# Crystals that contain cadmium: Fermi velocity and volume per atom

Listed below are 16 crystals that contain cadmium together with their Fermi velocity and volume per atom. All values were calculated with SCAN using VASP 6.6.1.

\begin{tabular}{lrr}
\hline
crystal & mean Fermi velocity (×10⁵ m/s) & volume per atom (Å³) \\
\hline
BaCd (CsCl type) & 6.3 & 37.29 \\
SrCd (CsCl type) & 6.3 & 32.29 \\
CdTe (rock salt) & 5.4 & 27.86 \\
ZnCdAsCl (P-6m2) & 4.1 & 24.51 \\
Li2CdPb (P-6m2) & 9.1 & 21.80 \\
Li2CdSn (P-6m2) & 9.3 & 20.84 \\
MgCdAuSn (F-43m) & 10.4 & 20.44 \\
Hf2CdAg (P4mm) & 5.8 & 19.93 \\
Mg2CdAg (Heusler) & 13.4 & 18.69 \\
Li2CdGe (P-6m2) & 8.5 & 18.44 \\
Li2CdSi (P-6m2) & 8.3 & 18.00 \\
Li3Cd (Fm-3m) & 8.1 & 17.76 \\
Mg2CdCu (Heusler) & 12.8 & 17.42 \\
LiCd2Pt (Heusler) & 10.8 & 16.76 \\
CdCo2Ge (Heusler) & 4.8 & 13.30 \\
CdH2 (fluorite) & 4.7 & 10.72 \\
\hline
\end{tabular}

Of all crystals in the table, ZnCdAsCl has the lowest Fermi velocity (4.1 ×10⁵ m/s) and Mg2CdAg the highest (13.4 ×10⁵ m/s). No clear relation between Fermi velocity and volume per atom is seen in this table. Among the listed crystals, 3 contain magnesium. Their mean Fermi velocity is 12.2 ×10⁵ m/s, against 7.0 ×10⁵ m/s for the others.